## Computed effective electron mass and band gap of crystals that contain lanthanum

We calculated effective electron mass and band gap for 9 crystals that contain lanthanum with r2SCAN in VASP, and the results are collected in the table below.

| crystal | structure | electron mass (mₑ) | band gap (eV) |
|---|---|---|---|
| La2TeSO2 | C2/m | 0.376 | 0.576 |
| LaSeO | Cmce | 0.494 | 0.917 |
| NaLaTi2O6 | Fm-3m | 0.601 | 2.239 |
| CaLa2Se4 | I-42d | 0.636 | 2.233 |
| LaYCu2O4 | P2/m | 0.670 | 2.617 |
| LaLuScAlO6 | R3 | 0.775 | 4.419 |
| LaLuSc2O6 | P-3m1 | 0.937 | 3.536 |
| La5YO9 | Cm | 1.311 | 4.288 |
| NaLaZr2O6 | Fm-3m | 2.602 | 3.138 |

In most cases a larger band gap goes along with a larger effective electron mass. Compare LaLuScAlO6 with NaLaZr2O6: LaLuScAlO6 has the larger band gap, 4.419 eV against 3.138 eV, and still its effective electron mass is smaller, 0.775 mₑ against 2.602 mₑ. Of all the crystals listed, NaLaZr2O6 has the largest effective electron mass (2.602 mₑ) and La2TeSO2 the smallest (0.376 mₑ).